**Table of mean nearest-neighbour distance, density and formation energy, crystals that contain indium**

For 8 crystals that contain indium I calculated mean nearest-neighbour distance, density and formation energy with PBE. The runs were done in VASP 6.6.1, and the results are in the table. Mean atomic mass is fixed by composition and is listed for reference, not as a result.

| crystal | mean nearest-neighbour distance (Å) | density (g/cm³) | formation energy (eV/atom) | mean atomic mass (u) |
|---|---|---|---|---|
| In3W (Fm-3m) | 3.04 | 10.1 | 0.92 | 132.07 |
| InTe (Pnnm) | 2.89 | 6.0 | −0.27 | 121.21 |
| In3Pt3BC (Amm2) | 2.36 | 9.2 | 0.25 | 119.07 |
| In4Pd (Ccce) | 2.81 | 7.6 | −0.20 | 113.14 |
| GaIn2As3 (Cm) | 2.57 | 5.3 | −0.26 | 87.35 |
| AlIn3N4 (R3m) | 2.07 | 6.0 | −0.18 | 53.43 |
| ZnIn2SnO6 (P-6m2) | 2.07 | 6.4 | −1.40 | 50.97 |
| In3B5C (Amm2) | 1.96 | 5.8 | 0.43 | 45.61 |

As a rule, mean nearest-neighbour distance and mean atomic mass go up together here: a larger mean nearest-neighbour distance mostly comes with a higher mean atomic mass. In4Pd goes against this: its mean nearest-neighbour distance is larger than that of In3Pt3BC (2.81 Å against 2.36 Å), yet its mean atomic mass is lower (113.14 u against 119.07 u). Of all entries, In3W has the largest mean nearest-neighbour distance, at 3.04 Å. In3B5C has the smallest, at 1.96 Å.